For 14 crystals of space group I4/mmm, product of resistivity and mean free path and Poisson's ratio were calculated with PBEsol, using the unnamed code. The results are tabulated below.

| crystal | resistivity × mean free path (×10⁻¹⁶ Ω m²) | Poisson's ratio |
|---|---|---|
| Sc2PC2 | 15.041 | 0.2083 |
| ZrV2C3 | 8.693 | 0.2226 |
| Nb2VCN2 | 5.618 | 0.2399 |
| ZrCo2Si2 | 12.337 | 0.2523 |
| Al3W2 | 12.153 | 0.3230 |
| Nb2Mo3 | 7.893 | 0.3236 |
| TiVGe | 13.941 | 0.3273 |
| NiAgRh2 | 5.867 | 0.3402 |
| NiCu2Ru | 11.651 | 0.3591 |
| V3Pd2 | 9.492 | 0.3595 |
| AgPd3 | 7.721 | 0.3714 |
| NbPt2 | 13.069 | 0.3774 |
| Nb2Ru | 8.077 | 0.3800 |
| ZrAu2 | 30.667 | 0.3992 |

Within these crystals, product of resistivity and mean free path says little about Poisson's ratio.